# Shear modulus and Debye temperature of crystals that contain molybdenum

This table gives calculated shear modulus and Debye temperature for 14 crystals that contain molybdenum. The calculations used PET-OMAD-S and were run in UPET. Mean atomic masses were taken from the formulas rather than calculated.

```
crystal	shear modulus (GPa)	mean atomic mass (u)	elastic Debye temperature (K)
Ta2WMo2 (C2/m)	76.3	148	297.31
AgMo3 (P4/mmm)	56.3	99	311.11
Mg2WMoH4O10 (P1)	29.0	27	400.03
Ti2Ru3Mo (P4/mmm)	101.2	82	445.30
ZrMoSi2Ge2 (Amm2)	87.2	65	469.73
AlRh2Mo (P4/mmm)	127.0	82	494.31
Li2MoO4 (spinel)	44.2	25	507.90
MgMoN2 (P-6m2)	96.3	37	610.38
WMo2C3 (P-6m2)	225.8	69	683.45
TiMo3CN3 (P3m1)	197.0	49	754.25
Nb2MoB6 (R-3m)	174.8	39	784.81
Na2MoSiO6 (R-3)	129.7	27	827.13
VMo2B6 (R-3m)	187.0	34	849.10
AlMoN2 (R-3m)	226.7	38	901.80
```

Of all entries, AlMoN2 has the highest Debye temperature (901.80 K) and Ta2WMo2 the lowest Debye temperature (297.31 K). Ordering the crystals by rising shear modulus puts them roughly in order of rising Debye temperature too. Ti2Ru3Mo and Li2MoO4 run the other way. The shear modulus of Ti2Ru3Mo, at 101.2 GPa, is higher than the 44.2 GPa of Li2MoO4, yet the Debye temperature of Ti2Ru3Mo is lower, at 445.30 K against 507.90 K.